**A comparison of maximum atomic spin moment and gap between filled and empty levels across silicon-doped crystals**

The table below lists the maximum atomic spin moment and gap between filled and empty levels of 7 silicon-doped crystals, all calculated with PBEsol in VASP 6.6.1.

| crystal | crystal structure | defect | max. spin moment of an atom (μB) | gap between filled and empty levels (eV) |
|---|---|---|---|---|
| ZnH8Br2N4 | C2/m | Si-doped, cell of 30 atoms | 0.202 | 0.33 |
| P | – | Si-doped, sheet, cell of 32 atoms | 0.195 | 0.63 |
| Na3AsSe3 | P2_13 | Si-doped, cell of 28 atoms | 0.190 | 0.52 |
| SrMg2N2 | P4mm | Si-doped, cell of 40 atoms | 0.163 | 0.07 |
| Ag3AsS3 | R3c | Si-doped, cell of 28 atoms | 0.114 | 0.00 |
| BSb | – | Si-doped, sheet, cell of 32 atoms | 0.109 | 0.07 |
| AlGaTe2 | – | Si-doped, sheet, cell of 36 atoms | 0.061 | 0.00 |

In most cases, a crystal with a larger maximum atomic spin moment than another also has a larger gap between filled and empty levels. An example of an exception is provided by Si-doped ZnH8Br2N4 and Si-doped P. The maximum atomic spin moment is larger for Si-doped ZnH8Br2N4 (0.202 μB) than for Si-doped P (0.195 μB), but the gap between filled and empty levels is smaller for Si-doped ZnH8Br2N4, at 0.33 eV against 0.63 eV.